**Values of surface energy, work function and mean nearest-neighbour distance for films with (100) faces**

The table lists the surface energy, work function and mean nearest-neighbour distance of 6 films with (100) faces, calculated with PBEsol in VASP.

| crystal | crystal structure | film | surface energy (J/m²) | work function (eV) | mean nearest-neighbour distance (Å) |
|---|---|---|---|---|---|
| LaScGe(100) | I4/mmm | 8.6 Å | 1.23 | 3.00 | 2.90 |
| Y2AlNi2(100) | Immm | 6.2 Å | 1.53 | 3.54 | 2.54 |
| YNi2Si2(100) | I4/mmm | 7.8 Å | 2.02 | 4.25 | 2.37 |
| Al4CuRu(100) | I422 | 5.9 Å | 1.87 | 4.27 | 2.49 |
| WMoSi4(100) | C2/m | 3.9 Å | 2.65 | 4.46 | 2.49 |
| ZrTiPt2Si2(100) | Pmn2_1 | 5.8 Å | 2.48 | 4.52 | 2.48 |

- Crystals with a higher surface energy tend to have a larger work function as well.
- The tendency does not hold for YNi2Si2(100) and Al4CuRu(100): the surface energy of YNi2Si2(100) is higher (2.02 J/m² against 1.87 J/m²), but its work function, 4.25 eV, is smaller than that of Al4CuRu(100), 4.27 eV.
- The 3 crystals that contain silicon have a mean work function of 4.41 eV, the others one of 3.60 eV.